Computed values of formation energies for crystals that contain oxygen

The following table gives 6 crystals that contain oxygen together with their formation energies, as obtained from MACE-MPA-0+D3(BJ) calculations run in MACE 0.3.16. The mean atomic mass was not obtained from the calculations but simply worked out from each formula.

| crystal | structure | formation energy (eV/atom) | mean atomic mass (u) |
|---|---|---|---|
| Li2O | antifluorite | −2.057 | 9.96 |
| Si2GeO6 | C2 | −2.604 | 24.98 |
| MgZrAl2O6 | R32 | −3.178 | 26.55 |
| BaSrTi2O6 | P4mm | −3.354 | 41.67 |
| LaLuO3 | P2_1/m | −3.748 | 72.38 |
| HfTiPb2O6 | Pmm2 | −2.646 | 73.68 |

A higher mean atomic mass and a lower formation energy tend to go together in these crystals, even if not every crystal fits the pattern. One exception is worth pointing out: HfTiPb2O6 has a higher mean atomic mass than BaSrTi2O6 (73.68 u against 41.67 u), but its formation energy is higher, −2.646 eV/atom compared with −3.354 eV/atom. The formation energy is highest for Li2O (−2.057 eV/atom) and lowest for LaLuO3 (−3.748 eV/atom).